**Films that contain zirconium: minimum direct gap, electron affinity and ionisation energy**

This entry lists 13 films that contain zirconium together with their minimum direct gap, electron affinity and ionisation energy, which I obtained from PBE0@PBE calculations in GPAW. Before these calculations I relaxed the structures with PBEsol.

<table>
<tr><th>crystal</th><th>crystal structure</th><th>film</th><th>minimum direct gap (eV)</th><th>electron affinity (eV)</th><th>ionisation energy (eV)</th></tr>
<tr><td>ZrSiO4(110)</td><td>I4_1/amd</td><td>9.4 Å</td><td>7.161</td><td>2.34</td><td>9.49</td></tr>
<tr><td>Zr4HfO10(101)</td><td>I4/m</td><td>8.5 Å</td><td>6.687</td><td>1.40</td><td>7.92</td></tr>
<tr><td>ZrGeO4(001)</td><td>I4_1/a</td><td>5.3 Å</td><td>6.601</td><td>2.72</td><td>9.09</td></tr>
<tr><td>ZrHfO4(110)</td><td>I4_1/a</td><td>3.6 Å</td><td>6.364</td><td>1.34</td><td>7.64</td></tr>
<tr><td>ZrO2(100)</td><td>P4_2/nmc</td><td>3.6 Å</td><td>6.231</td><td>1.53</td><td>7.66</td></tr>
<tr><td>BaSrZr2O6(100)</td><td>I-42m</td><td>5.8 Å</td><td>5.918</td><td>0.83</td><td>6.64</td></tr>
<tr><td>Zr3Se2O4(100)</td><td>–</td><td>8 Å, Se at the surface</td><td>4.064</td><td>3.54</td><td>7.31</td></tr>
<tr><td>Zr3S2O4(001)</td><td>–</td><td>8 Å, S at the surface</td><td>3.865</td><td>4.28</td><td>7.68</td></tr>
<tr><td>ZrGeSO3(001)</td><td>–</td><td>10 Å, S at the surface</td><td>3.534</td><td>3.91</td><td>6.95</td></tr>
<tr><td>ZrS2(010)</td><td>P2_1/c</td><td>9.5 Å</td><td>2.779</td><td>2.53</td><td>4.96</td></tr>
<tr><td>Ca2ZrSnS6(010)</td><td>P2_1/c</td><td>14.0 Å</td><td>2.542</td><td>4.58</td><td>7.05</td></tr>
<tr><td>ZrGeSeO3(001)</td><td>–</td><td>10 Å, Se at the surface</td><td>2.489</td><td>3.55</td><td>5.56</td></tr>
<tr><td>ZrSiC2(11-20)</td><td>P3m1</td><td>6.6 Å</td><td>1.542</td><td>3.04</td><td>4.58</td></tr>
</table>

Crystals with a higher ionisation energy mostly have a larger minimum direct gap as well, though not without exceptions. Compare Zr3S2O4(001) with ZrHfO4(110): the first has the higher ionisation energy (7.68 eV against 7.64 eV) and still the smaller minimum direct gap (3.865 eV against 6.364 eV). The ionisation energy hardly differs between ZrO2(100) (7.66 eV) and Zr3S2O4(001) (7.68 eV), while the minimum direct gap does, 6.231 eV against 3.865 eV.